Each row of the table is one of 8 crystals of two elements. The band gap and volume per atom are given for each. The calculations used PBEsol+U and were run in VASP.

| crystal | structure | band gap (eV) | volume per atom (Å³) |
|---|---|---|---|
| HfO2 | fluorite | 3.75 | 10.5 |
| TiO2 | I4_1/amd | 2.42 | 11.6 |
| WO3 | P4/nmm | 0.43 | 13.9 |
| GeO2 | Fd-3m | 2.35 | 21.7 |
| TiO2 | Fd-3m | 3.62 | 25.5 |
| SrY | Cmmm | 0.00 | 38.1 |
| SrCa | P4/mmm | 0.00 | 46.1 |
| SrEu | Cmmm | 0.00 | 47.8 |

The band gap and the volume per atom tend to move in opposite directions in this table. A crystal with a larger band gap will most often have a smaller volume per atom. A few may break the pattern. The trend does not hold for every pair. Compare TiO2 (Fd-3m) with WO3. The band gap of TiO2 (Fd-3m) is 3.62 eV, that of WO3 is 0.43 eV. But the volume per atom of TiO2 (Fd-3m) is larger, at 25.5 Å³ against 13.9 Å³. Start with the extremes. SrEu has the largest volume per atom in the table, at 47.8 Å³. HfO2 has the smallest, at 10.5 Å³.